We calculated the electron affinity and band gap of 9 films with (100) faces that contain arsenic with PBE, using VASP, and collected the results in the table below. Relaxation of the structures was done separately, with PBEsol.

```
crystal          crystal structure    film  electron affinity (eV)  band gap (eV)
LiBeAs(100)                 P4/nmm   7.5 Å                     2.8           1.27
AlGa4As3P2(100)              I-4m2   3.9 Å                     3.7           1.64
Al5As2P3(100)                 Imm2   3.9 Å                     3.7           2.12
GaIn2As3(100)                I-4m2   8.4 Å                     4.0           0.86
In2BAsP2(100)                I-4m2   3.8 Å                     4.0           0.27
AlGa2SbAs2(100)             Pmn2_1   8.2 Å                     4.0           0.87
CuAsS(100)                    Pnma  11.3 Å                     4.1           0.19
Al4GaAs5(100)                 Imm2   8.0 Å                     4.1           1.13
Al2GaAs3(100)                I-4m2  10.0 Å                     4.4           0.75
```

The band gap mostly goes down as the electron affinity goes up. Compare Al4GaAs5(100) and In2BAsP2(100). The electron affinity is 4.1 eV for Al4GaAs5(100) and 4.0 eV for In2BAsP2(100), so Al4GaAs5(100) has the larger electron affinity. Still, its band gap of 1.13 eV is larger than the 0.27 eV of In2BAsP2(100). In the table, 5 crystals contain aluminium. Their mean band gap is 1.30 eV, compared with 0.65 eV for the rest. Al5As2P3(100) has the largest band gap in the table, at 2.12 eV. CuAsS(100) has the smallest band gap, at 0.19 eV.